Computed band gaps for crystals that contain potassium

For 11 crystals that contain potassium, the table gives the band gaps obtained from HSEsol calculations in VASP. The crystal structures had been relaxed with r2SCAN before these calculations. Unlike the other columns, the mean atomic mass comes from the formula rather than from the calculations.

```
crystal,structure,band gap (eV),mean atomic mass (u)
KMgNiIO6,P312,3.95,34.50
Rb2KScF6,Fm-3m,8.58,36.90
KGe2BiO6,I-42m,2.59,48.93
K2SnCl6,P2_1/c,4.19,45.51
KTiTlF6,P3m1,4.98,45.04
KYZr2O6,Amm2,5.18,40.64
KYHf2O6,Amm2,5.47,58.10
KHf2BiO6,I-42m,3.46,70.11
KYTi2O6,Amm2,3.56,31.97
K3Cu3As2,R-3m,2.13,57.22
K2NiCl4,P4/mmm,3.36,39.81
```

Of all entries, Rb2KScF6 shows the largest band gap and K3Cu3As2 the smallest, with 8.58 eV and 2.13 eV respectively. For these crystals, knowing the mean atomic mass says little about the band gap. Nearly equal in mean atomic mass, at 58.10 u and 57.22 u, KYHf2O6 and K3Cu3As2 still differ clearly in band gap, at 5.47 eV and 2.13 eV. Down one group of the periodic table, the series KYTi2O6 3.56 eV, KYZr2O6 5.18 eV, KYHf2O6 5.47 eV shows a band gap that increases at each step.